We calculated the transverse speed of sound and elastic constant C11 of 12 crystals that contain scandium with r2SCAN+rVV10, using the unnamed plane-wave code, and collected the results in the table below.

```
crystal,structure,transverse speed of sound (km/s),C11 (GPa)
YScAl2O6,R3,4.61,363
Sc2O3,R-3c,4.77,338
ScN,rock salt,6.32,432
YSc2N3,P-3m1,5.52,396
ScAlIn2O6,P-6m2,3.69,291
YSc2AlO6,R3,4.38,334
ScInO3,R-3,3.70,319
YScInN3,P3m1,4.24,367
ScAlCu2O4,P-3m1,3.52,245
ScAlGa2O6,P-6m2,3.48,299
ScPb2SbO6,P4/mmm,3.29,280
Y2ScAlO6,P-6m2,4.18,265
```

Of the crystals listed, ScN had the highest elastic constant C11 (432 GPa) and ScAlCu2O4 the lowest (245 GPa). In general, a higher elastic constant C11 went together with a higher transverse speed of sound, although not in every case.

The comparison of ScAlGa2O6 with Y2ScAlO6 ran counter to this: an elastic constant C11 of 299 GPa against 265 GPa came with a transverse speed of sound of 3.48 km/s against 4.18 km/s, so the transverse speed of sound of ScAlGa2O6 was lower. A further exception was found for YScInN3 and Sc2O3: YScInN3 had the higher elastic constant C11 (367 GPa against 338 GPa), yet its transverse speed of sound of 4.24 km/s was lower than the 4.77 km/s of Sc2O3. The mean elastic constant C11 was 304 GPa among the 9 crystals that contain oxygen and 398 GPa among the others.